We start from a table of 10 crystals of space group Cm that contain nitrogen. The columns give the volume per atom, Young's modulus and minimum optical phonon frequency, which were obtained from GFN1-xTB calculations run in tblite. The mean atomic mass is not a result of the calculations. It follows directly from the chemical formula.

```json
[
  {"crystal": "GaB3P2N2", "mean atomic mass (u)": 24, "volume per atom (Å³)": 10.72, "Young's modulus (GPa)": 204.9, "min. optical phonon at Γ (cm⁻¹)": 146.7},
  {"crystal": "AlB5As3N3", "mean atomic mass (u)": 29, "volume per atom (Å³)": 10.39, "Young's modulus (GPa)": 290.1, "min. optical phonon at Γ (cm⁻¹)": 162.0},
  {"crystal": "Ti3VC2N2", "mean atomic mass (u)": 31, "volume per atom (Å³)": 8.95, "Young's modulus (GPa)": 314.7, "min. optical phonon at Γ (cm⁻¹)": 188.2},
  {"crystal": "Al5AsP3N", "mean atomic mass (u)": 32, "volume per atom (Å³)": 19.42, "Young's modulus (GPa)": 92.0, "min. optical phonon at Γ (cm⁻¹)": 71.1},
  {"crystal": "Al4Ga4P7N", "mean atomic mass (u)": 39, "volume per atom (Å³)": 20.76, "Young's modulus (GPa)": 95.8, "min. optical phonon at Γ (cm⁻¹)": 58.0},
  {"crystal": "ScGa4InN6", "mean atomic mass (u)": 44, "volume per atom (Å³)": 12.60, "Young's modulus (GPa)": 96.6, "min. optical phonon at Γ (cm⁻¹)": 67.5},
  {"crystal": "Al4In4P7N", "mean atomic mass (u)": 50, "volume per atom (Å³)": 22.62, "Young's modulus (GPa)": 76.3, "min. optical phonon at Γ (cm⁻¹)": 38.9},
  {"crystal": "ScIn5N6", "mean atomic mass (u)": 59, "volume per atom (Å³)": 14.48, "Young's modulus (GPa)": 80.4, "min. optical phonon at Γ (cm⁻¹)": 60.0},
  {"crystal": "In5AsP3N", "mean atomic mass (u)": 76, "volume per atom (Å³)": 24.61, "Young's modulus (GPa)": 61.0, "min. optical phonon at Γ (cm⁻¹)": 28.6},
  {"crystal": "In7As2P3N2", "mean atomic mass (u)": 77, "volume per atom (Å³)": 23.48, "Young's modulus (GPa)": 47.3, "min. optical phonon at Γ (cm⁻¹)": 17.6}
]
```

Comparing the columns, crystals with a higher minimum optical phonon frequency mostly have a smaller volume per atom. Compare Al5AsP3N and ScGa4InN6. Al5AsP3N has the higher minimum optical phonon frequency, 71.1 cm⁻¹ against 67.5 cm⁻¹. But its volume per atom, 19.42 Å³, is larger than the 12.60 Å³ of ScGa4InN6. If we sort by minimum optical phonon frequency, Ti3VC2N2 comes out on top with 188.2 cm⁻¹ and In7As2P3N2 ends up last with 17.6 cm⁻¹.